**Table of calculated density of states near the Fermi level, density, lattice parameter c and volume per atom: crystals with the hcp structure**

Listed below are 10 crystals with the hcp structure together with their density of states near the Fermi level, density, lattice parameter c and volume per atom. Each value comes from a calculation with WC in Quantum ESPRESSO.

```
crystal  DOS within 0.2 eV of the Fermi level (states/eV per atom)  density (g/cm³)  c (Å)  volume per atom (Å³)
Be                                                             0.1             1.89  3.567                  7.91
Ti                                                             1.1             4.75  4.591                 16.75
Zr                                                             1.0             6.72  5.125                 22.53
Zn                                                             0.2             7.51  5.033                 14.46
Cd                                                             0.2             8.84  5.642                 21.11
Co                                                             0.8             9.39  3.972                 10.42
Ag                                                             0.3            10.72  4.729                 16.71
Tc                                                             1.0            11.54  4.366                 14.09
Ru                                                             0.8            12.48  4.257                 13.44
Re                                                             0.8            21.09  4.453                 14.66
```

The density ranges from 1.89 g/cm³ for Be to 21.09 g/cm³ for Re. No consistent pattern links the density of states near the Fermi level to the density here.